The table lists 10 chlorine-doped crystals with their distance to the site's neighbours and change in volume per atom, calculated with SevenNet-0 in SevenNet.

\begin{tabular}{lrrrr}
\hline
crystal & crystal structure & defect & mean distance to neighbours (Å) & change in volume (\%) \\
\hline
LuScAl2O6 & P-3m1 & Cl-doped, cell of 30 atoms & 2.188 & 4.262 \\
NaLiNb2O6 & R3 & Cl-doped, cell of 40 atoms & 2.326 & 3.716 \\
ZrP2O7 & Pa-3 & Cl-doped, cell of 40 atoms & 2.125 & -0.813 \\
ZrHf2NbN4 & Cmmm & Cl-doped, cell of 32 atoms & 2.495 & 2.549 \\
LaCuSO & P4/nmm & Cl-doped, cell of 32 atoms & 3.163 & 2.437 \\
ZrTiO4 & Pmc2\_1 & Cl-doped, cell of 24 atoms & 2.556 & -0.421 \\
TaNbO5 & Pmc2\_1 & Cl-doped, cell of 28 atoms & 2.642 & 4.949 \\
YAgO2 & P6\_3/mmc & Cl-doped, cell of 32 atoms & 2.681 & 1.987 \\
PbF2 & fluorite & Cl-doped, cell of 24 atoms & 2.783 & 4.411 \\
Cu3AsS4 & P-43m & Cl-doped, cell of 32 atoms & 2.555 & 1.272 \\
\hline
\end{tabular}

Cl-doped TaNbO5 has the largest change in volume per atom in the table, 4.949 %, and Cl-doped ZrP2O7 the smallest, -0.813 %. No clear link between distance to the site's neighbours and change in volume per atom can be seen in these values. Cl-doped TaNbO5 and Cl-doped YAgO2 have nearly the same distance to the site's neighbours, 2.642 Å and 2.681 Å, but clearly different changes in volume per atom, 4.949 % and 1.987 %. The 3 crystals that contain zirconium have a mean change in volume per atom of 0.438 %, the others one of 3.291 %.